### Calculated density, mean nearest-neighbour distance and density of states near the Fermi level for crystals that contain tantalum

For 12 crystals that contain tantalum, we calculated the density, mean nearest-neighbour distance and density of states near the Fermi level with SCAN, running GPAW 26.7.0. Here is what came out. The mean atomic mass in the table follows from the formula alone, so no calculation was needed for it.

| crystal | structure | density (g/cm³) | mean nearest-neighbour distance (Å) | DOS within 0.2 eV of the Fermi level (states/eV per atom) | mean atomic mass (u) |
|---|---|---|---|---|---|
| TaPtRu2 | Heusler | 16.135 | 2.68 | 1.17 | 145 |
| TiTaW2 | Pmmm | 15.414 | 2.72 | 1.12 | 149 |
| TaGe | P6_3/mmc | 9.901 | 2.52 | 0.78 | 127 |
| TaGe | zinc blende | 8.728 | 2.50 | 0.69 | 127 |
| TaNbCo6 | P4/mmm | 11.253 | 2.54 | 0.62 | 78 |
| TaSi | I-4m2 | 10.563 | 2.52 | 0.47 | 105 |
| TaC | P6_3/mmc | 12.427 | 2.13 | 0.42 | 96 |
| TaB2 | P6/mmm | 12.447 | 1.99 | 0.32 | 68 |
| TaC | zinc blende | 11.638 | 2.08 | 0.32 | 96 |
| BaTaO3 | cubic perovskite | 8.888 | 2.21 | 0.24 | 73 |
| TaNbAsP | Imm2 | 9.603 | 2.54 | 0.15 | 95 |
| TaAl3 | I4/mmm | 7.009 | 2.70 | 0.13 | 65 |

- Where the mean atomic mass is higher, the density of states near the Fermi level is usually higher too.
- TaC (zinc blende) and TaNbCo6 go against this. The mean atomic mass of TaC (zinc blende) is higher (96 u versus 78 u), but its density of states near the Fermi level, 0.32 states/eV per atom, is lower than the 0.62 states/eV per atom of TaNbCo6.
- TaB2 and TaNbAsP break the tendency too, since TaNbAsP reaches the higher mean atomic mass (95 u against 68 u) but ends up with the lower density of states near the Fermi level (0.15 states/eV per atom against 0.32 states/eV per atom).
- The density of states near the Fermi level is highest for TaPtRu2 and lowest for TaAl3, with values of 1.17 states/eV per atom and 0.13 states/eV per atom.